Each of the 9 molybdenum vacancies in the table was calculated with PET-OMat-S using UPET, and the columns give their outward shift of the neighbours and maximum shift of a host atom.

| crystal | crystal structure | defect | mean outward shift of neighbours (Å) | max. shift of a host atom (Å) |
|---|---|---|---|---|
| WMo2Si6 | C222 | Mo vacancy, cell of 35 atoms | -0.072 | 0.11 |
| Ti2MoSi2 | P4/mbm | Mo vacancy, cell of 39 atoms | -0.059 | 0.12 |
| AlPtMo6 | Pm-3 | Mo vacancy, cell of 31 atoms | -0.018 | 0.11 |
| WMoSe4 | – | Mo vacancy, sheet, cell of 35 atoms | -0.010 | 0.06 |
| AlMo3 | Pm-3n | Mo vacancy, cell of 31 atoms | -0.005 | 0.11 |
| WMo7N8 | Pmm2 | Mo vacancy (site 1 of 5), cell of 31 atoms | 0.004 | 0.18 |
| TiMoN2 | C2/m | Mo vacancy (site 3 of 3), cell of 31 atoms | 0.044 | 0.17 |
| TaMoN2 | P-3m1 | Mo vacancy, cell of 35 atoms | 0.062 | 0.18 |
| Mg2TaMoO6 | R3 | Mo vacancy, cell of 39 atoms | 0.143 | 0.31 |

Of the crystals listed, the Mo vacancy in Mg2TaMoO6 has the largest outward shift of the neighbours, 0.143 Å, and the Mo vacancy in WMo2Si6 the smallest, -0.072 Å. There is a general tendency in the table for the maximum shift of a host atom to be larger when the outward shift of the neighbours is larger. An exception is found in the Mo vacancy in WMoSe4 and the Mo vacancy in WMo2Si6, where the crystal with the larger outward shift of the neighbours, the Mo vacancy in WMoSe4 (-0.010 Å against -0.072 Å), has the smaller maximum shift of a host atom, 0.06 Å against 0.11 Å.